For 9 crystals with the rock-salt structure that contain selenium we calculated volume per atom and density with HSE06, using the unnamed plane-wave code, and collected the results in the table. Mean atomic masses are listed for reference. They follow from the formula alone.

```
crystal  volume per atom (Å³)  mean atomic mass (u)  density (g/cm³)
PbSe                   29.380                 143.1             8.09
HgSe                   23.529                 139.8             9.87
InSe                   25.108                  96.9             6.41
CdSe                   22.984                  95.7             6.91
GaSe                   20.462                  74.3             6.03
ZnSe                   18.948                  72.2             6.33
NiSe                   14.990                  68.8             7.63
AlSe                   19.871                  53.0             4.43
MgSe                   20.404                  51.6             4.20
```

There is a tendency for the mean atomic mass to be higher in crystals whose volume per atom is larger. MgSe and ZnSe go against this. The volume per atom is 20.404 Å³ for MgSe and 18.948 Å³ for ZnSe, while the mean atomic mass is 51.6 u for MgSe and 72.2 u for ZnSe, so MgSe has the lower mean atomic mass despite its larger volume per atom. Replacing one element by its heavier group neighbours, as in AlSe 19.871 Å³, GaSe 20.462 Å³, InSe 25.108 Å³, increases the volume per atom each time.